# Substitution energy, change in volume per atom and distance to the site's neighbours of gallium-doped crystals that contain nitrogen

This table contains calculated values of the substitution energy, change in volume per atom and distance to the site's neighbours for 12 gallium-doped crystals that contain nitrogen. The calculations were made with PBEsol in the unnamed plane-wave code.

\begin{tabular}{lrrrrr}
\hline
crystal & crystal structure & defect & substitution energy (eV) & change in volume (\%) & mean distance to neighbours (Å) \\
\hline
Ti2InN & P6\_3/mmc & Ga-doped, cell of 32 atoms & -0.4 & -1.2 & 2.97 \\
Y3InN4 & I4/mmm & Ga-doped, cell of 32 atoms & 0.2 & -0.3 & 2.41 \\
NbN & NiAs type & Ga-doped, cell of 48 atoms & 3.8 & 0.1 & 2.26 \\
YScIn2N4 & R-3m & Ga-doped, cell of 32 atoms & 4.3 & -0.6 & 2.23 \\
ZnCN2 & I-42d & Ga-doped, cell of 48 atoms & 1.6 & -0.3 & 2.08 \\
WN & wurtzite & Ga-doped, cell of 36 atoms & 1.3 & 0.4 & 2.06 \\
AgBC4N4 & P-43m & Ga-doped, cell of 40 atoms & 1.3 & 5.3 & 1.94 \\
Al6C3N2 & R-3m & Ga-doped, cell of 44 atoms & 1.1 & 0.2 & 1.93 \\
Si3N4 & P31c & Ga-doped, cell of 28 atoms & 3.9 & 2.1 & 1.88 \\
BN & wurtzite & Ga-doped, cell of 72 atoms & 4.6 & 2.3 & 1.79 \\
CN & Pnnm & Ga-doped, cell of 64 atoms & 4.4 & 3.4 & 1.78 \\
Y2C3N6 & C2/m & Ga-doped, cell of 33 atoms & 3.4 & 2.1 & 1.73 \\
\hline
\end{tabular}

The change in volume per atom mostly decreases as the distance to the site's neighbours increases. This does not hold for Ga-doped AgBC4N4 and Ga-doped Y2C3N6. The distance to the site's neighbours of Ga-doped AgBC4N4 is larger, 1.94 Å against 1.73 Å, while its change in volume per atom is larger, 5.3 % against 2.1 %. Crystals that contain indium, 3 in number, have a mean distance to the site's neighbours of 2.54 Å. For the others the mean is 1.94 Å. The energies listed are for neutral defects. Atoms are taken as exchanged with the pure elements.